### Calculated volume per atom and effective electron mass of crystals that contain magnesium

Calculations with PBEsol in Quantum ESPRESSO gave the volume per atom and effective electron mass of 17 crystals that contain magnesium, which are listed here.

\begin{tabular}{lrrr}
\hline
crystal & structure & volume per atom (Å³) & electron mass (mₑ) \\
\hline
MgZn2CdO4 & R3m & 12.812 & 0.13 \\
MgZnSiGeP4 & I-4 & 20.235 & 0.45 \\
Mg4Ta2O9 & P-3c1 & 10.776 & 1.12 \\
Mg3BiH3 & Pm-3m & 21.134 & 0.19 \\
MgSc2O4 & R3m & 12.047 & 0.81 \\
MgMoN2 & P6\_3/mmc & 9.543 & 0.59 \\
Mg3Zn2CdS6 & P3m1 & 21.734 & 0.19 \\
MgZn4CdO6 & R3 & 12.440 & 0.16 \\
MgAgHBr2 & Pmmm & 19.511 & 0.32 \\
Mg2CdO3 & R3 & 13.266 & 0.26 \\
CaMgSi2O6 & R-3 & 11.177 & 0.54 \\
MgZn3Se2S2 & P3m1 & 21.572 & 0.15 \\
MgCd2Se3 & Imm2 & 27.499 & 0.11 \\
MgZn2CdO4 & Pm & 12.835 & 0.15 \\
Mg2ZnCdTe4 & Pm & 32.160 & 0.11 \\
Mg3Zn2CdTe6 & Cm & 31.562 & 0.11 \\
Mg2ZnCd2O5 & Cm & 13.416 & 0.19 \\
\hline
\end{tabular}

The mean effective electron mass is 0.16 mₑ among the 9 crystals that contain cadmium and 0.52 mₑ among the others. Where the effective electron mass is larger, the volume per atom is usually smaller. The tendency does not hold for MgZnSiGeP4 and MgZn4CdO6. Although MgZnSiGeP4 has the larger effective electron mass, 0.45 mₑ compared with 0.16 mₑ, its volume per atom of 20.235 Å³ is larger than the 12.440 Å³ of MgZn4CdO6. One more deviation occurs between Mg3BiH3 and MgZn2CdO4 (R3m). Despite the larger effective electron mass of Mg3BiH3 (0.19 mₑ, compared with 0.13 mₑ for MgZn2CdO4 (R3m)), its volume per atom is larger: 21.134 Å³ against 12.812 Å³.